# The calculated formation energy and minimum direct gap of a set of crystals of 5 elements

Using PBE in Quantum ESPRESSO, we calculated the formation energy and minimum direct gap of 12 crystals of 5 elements, and the results are collected in the table below. Unlike the other columns, the mean atomic mass was not calculated but simply read off the chemical formula.

\begin{tabular}{lrrrr}
\hline
crystal & structure & formation energy (eV/atom) & minimum direct gap (eV) & mean atomic mass (u) \\
\hline
CsHf2AlS5O & Amm2 & -1.4932 & 1.43 & 69.32 \\
KSrHfBiO6 & F-43m & -2.2216 & 1.33 & 61.02 \\
RbSrLaMoO6 & F-43m & -2.4610 & 1.96 & 50.39 \\
ScAlGaInS6 & R3 & -0.9588 & 1.75 & 44.88 \\
KLiNbSbO6 & R3 & -1.9819 & 2.56 & 35.67 \\
BaCaZrTiO6 & F-43m & -3.1181 & 2.42 & 41.25 \\
LiNbAgSbO6 & R3 & -1.6911 & 1.59 & 42.55 \\
BaSrHfTiO6 & Pmm2 & -3.2071 & 2.59 & 54.73 \\
ZrHfTiGeO8 & I-4 & -2.9084 & 3.51 & 43.18 \\
Li2AgAuPd2O4 & Pmm2 & -0.6427 & 0.61 & 59.56 \\
CsScWMoO8 & P3m1 & -2.4911 & 3.83 & 48.80 \\
KLaHfTiO6 & F-43m & -3.0873 & 2.40 & 50.04 \\
\hline
\end{tabular}

Where the minimum direct gap is larger, the formation energy is usually lower. The comparison of ScAlGaInS6 with KSrHfBiO6 goes against the trend. With 1.75 eV to 1.33 eV, ScAlGaInS6 has the larger minimum direct gap, but with −0.9588 eV/atom to −2.2216 eV/atom, its formation energy is the higher of the two. A similar minimum direct gap need not mean a similar formation energy. KLiNbSbO6 and BaSrHfTiO6 are all but level on minimum direct gap, at 2.56 eV and 2.59 eV, but their formation energy comes to −1.9819 eV/atom and −3.2071 eV/atom respectively.